The following table gives lattice parameter b, lattice parameter a and Young's modulus for 7 crystals of space group Immm, as calculated by Quantum ESPRESSO at the PBE level.

| crystal | b (Å) | a (Å) | Young's modulus (GPa) |
|---|---|---|---|
| YSc2N3 | 4.673 | 3.2803 | 327.73 |
| MgPb2SeS2 | 5.886 | 4.0705 | 56.87 |
| Sc2InN3 | 4.580 | 3.2481 | 291.00 |
| Sc2AlN3 | 4.459 | 3.0837 | 355.41 |
| Y2InN3 | 4.882 | 3.4392 | 225.49 |
| Sc3Al2N5 | 4.425 | 3.0689 | 369.12 |
| YSc2In2N5 | 4.708 | 3.3014 | 269.48 |

A larger lattice parameter a mostly goes with a lower Young's modulus. YSc2N3 departs from the tendency relative to Sc2InN3: lattice parameter a 3.2803 Å against 3.2481 Å, Young's modulus 327.73 GPa against 291.00 GPa. Its Young's modulus is thus higher although its lattice parameter a is larger. Of all entries, Sc3Al2N5 has the highest Young's modulus, at 369.12 GPa, and MgPb2SeS2 the lowest, at 56.87 GPa.